# Calculated density of states near the Fermi level and work function of films that contain titanium

The density of states near the Fermi level and work function in this table belong to 16 films that contain titanium and result from calculations with LDA in SIESTA 5.4.2. The crystal structures were relaxed with PBEsol before these calculations.

```
crystal	crystal structure	film	DOS within 0.2 eV of the Fermi level (states/eV per atom)	work function (eV)
TiVO4(010)	Cmmm	6.5 Å	0.332	5.4
TiPtSi2(100)	Pmn2_1	4.0 Å	0.621	4.7
TiMnGa2(110)	Pmmm	8.8 Å	0.900	4.5
TiNi2Pt2Mo(010)	Cm	5.5 Å	0.943	4.4
TiW6(110)	C2/m	4.3 Å	1.058	4.3
TiGeSb(100)	P4/nmm	9.2 Å	0.711	4.3
TiVC2(110)	P4/mmm	8.4 Å	0.319	4.3
TiAl6Ni(010)	C2/m	5.9 Å	0.652	4.3
TiAl2(010)	Cmmm	6.0 Å	0.433	4.2
TiNbGe2(100)	Cmmm	5.4 Å	1.072	4.1
TiSi(001)	Pnma	9.9 Å	0.838	4.0
HfTiC2(10-10)	R-3m	5.5 Å	0.648	3.9
TiTaAl3Co(010)	Amm2	7.5 Å	0.755	3.9
ZrTi2CN2(11-20)	P3m1	4.6 Å	0.369	3.4
HfTiCrN3(110)	I4mm	8.6 Å	0.270	3.1
Ti4NbN5(001)	Immm	15.0 Å	0.419	3.1
```

The density of states near the Fermi level is highest for TiNbGe2(100), at 1.072 states/eV per atom, and lowest for HfTiCrN3(110), at 0.270 states/eV per atom. Knowing the work function of a crystal here tells you little about its density of states near the Fermi level.